## Crystals that contain gallium compared by mean nearest-neighbour distance and band gap

Here we look at 17 crystals that contain gallium. For each one, the table gives the mean nearest-neighbour distance and band gap, calculated with AM05 using Quantum ESPRESSO.

```
crystal	mean nearest-neighbour distance (Å)	band gap (eV)
Al2GaP3 (Imm2)	2.3674	1.52
AlGaIn2Sb3As (Amm2)	2.6247	0.00
GaAlN2 (P3m1)	1.9143	2.69
YGaN2 (P3m1)	2.0222	0.94
GaInBiAs (R3m)	2.5787	0.00
GaN (rock salt)	2.1102	0.47
GaN (zinc blende)	1.9497	1.69
GaInN2 (P3m1)	1.9967	0.34
GaInSbAs (R3m)	2.5529	0.00
GaInAs2 (P-4m2)	2.5179	0.00
Ga2Au (antifluorite)	2.6327	0.00
GaN (wurtzite)	1.9471	1.89
YGaN2 (P-4m2)	2.0677	0.39
GaAlP2 (P3m1)	2.3612	1.51
GaInSb2 (P-4m2)	2.7107	0.00
GaInN2 (P-4m2)	2.0156	0.28
Ga4SbAsP2 (P-42m)	2.4308	0.29
```

As a general tendency, the band gap is smaller where the mean nearest-neighbour distance is larger. The trend is not followed by Al2GaP3 and GaInN2 (P3m1). The mean nearest-neighbour distance of Al2GaP3 is larger (2.3674 Å, against 1.9967 Å for GaInN2 (P3m1)), while the band gap of Al2GaP3, at 1.52 eV, is larger than the 0.34 eV of GaInN2 (P3m1).